## Change in volume per atom and distance to the site's neighbours of point defects in crystals that contain germanium

The following table gives calculated values of change in volume per atom and distance to the site's neighbours for 14 point defects in crystals that contain germanium. All values were obtained with MACE-MPA-0 in MACE 0.3.16.

```
crystal     crystal structure                                            defect  change in volume (%)  mean distance to neighbours (Å)
Si2GeO6                    C2                                            25% Al                 6.054                            1.756
TaSi3Ge2C2                 Cm                        Al-doped, cell of 24 atoms                 1.071                            1.978
Si2Ge3Sn                   Cm                         B-doped, cell of 36 atoms                -2.098                            2.182
SiGeN2O                    Cm                        Cl-doped, cell of 30 atoms                 2.868                            2.186
MnNiGe               P6_3/mmc  16.7% Al, −2% biaxial strain in the (0001) plane                -1.165                            2.326
Si2Ge                    P3m1                        As-doped, cell of 24 atoms                 0.146                            2.467
SiGe2                    C2/m                                          8.33% Al                 0.733                            2.468
Ge                   P6_3/mmc                        Cd-doped, cell of 72 atoms                 0.453                            2.604
Fe3Ge2                  P-6m2                                          16.7% Al                 3.388                            2.630
Pd2SiGe                P2_1/m                                            25% Zn                 1.045                            2.668
MnAlGe                 P4/nmm                                            25% Sn                 5.223                            2.729
NbGe2                  P6_222                                          16.7% Ta                -0.126                            2.799
Ti2SiGe                  Pmmm                                          12.5% Sb                 1.861                            2.900
Nb3Ge                   Pm-3n                        Zr-doped, cell of 32 atoms                 0.950                            3.034
```

- At the extremes of the table are Si2GeO6 with 25% Al, whose change in volume per atom of 6.054 % is the largest change in volume per atom listed, and B-doped Si2Ge3Sn, whose change in volume per atom of -2.098 % is the smallest change in volume per atom.
- In these data, knowledge of the distance to the site's neighbours gives little indication of the change in volume per atom.
- For B-doped Si2Ge3Sn and Cl-doped SiGeN2O the distance to the site's neighbours is practically the same (2.182 Å and 2.186 Å), whereas the change in volume per atom is not (-2.098 % and 2.868 %).